**Values of longitudinal speed of sound, elastic constant C33, transverse speed of sound and band gap for crystals that contain lead**

For 8 crystals that contain lead, the longitudinal speed of sound, elastic constant C33, transverse speed of sound and band gap were computed with rev-vdW-DF2 using CP2K, and the results are given in the table.

| crystal | structure | longitudinal speed of sound (km/s) | C33 (GPa) | transverse speed of sound (km/s) | band gap (eV) |
|---|---|---|---|---|---|
| Si3Ge5Pb2 | I-4m2 | 4.13 | 82 | 2.4 | 0.0 |
| Sn2Pb2TeSe2S | P4/mmm | 3.50 | 115 | 2.0 | 0.0 |
| IrPb | NiAs type | 3.37 | 188 | 1.6 | 0.0 |
| PdPb | NiAs type | 3.12 | 132 | 1.4 | 0.0 |
| Pb2TeSe | P4/mmm | 3.12 | 112 | 1.8 | 0.2 |
| PtPb | NiAs type | 3.08 | 201 | 1.5 | 0.0 |
| Ag2PbPI | P3m1 | 2.90 | 54 | 1.5 | 0.7 |
| K2Pb2SbP | P3m1 | 2.73 | 26 | 1.6 | 0.4 |

Across the table, the band gap is usually smaller where the elastic constant C33 is higher. The tendency does not hold for Pb2TeSe and Si3Ge5Pb2: Pb2TeSe has the higher elastic constant C33 of the two, 112 GPa against 82 GPa, but its band gap, 0.2 eV, is larger than that of Si3Ge5Pb2, 0.0 eV. Among these crystals, PtPb shows the highest elastic constant C33 (201 GPa), while K2Pb2SbP shows the lowest (26 GPa).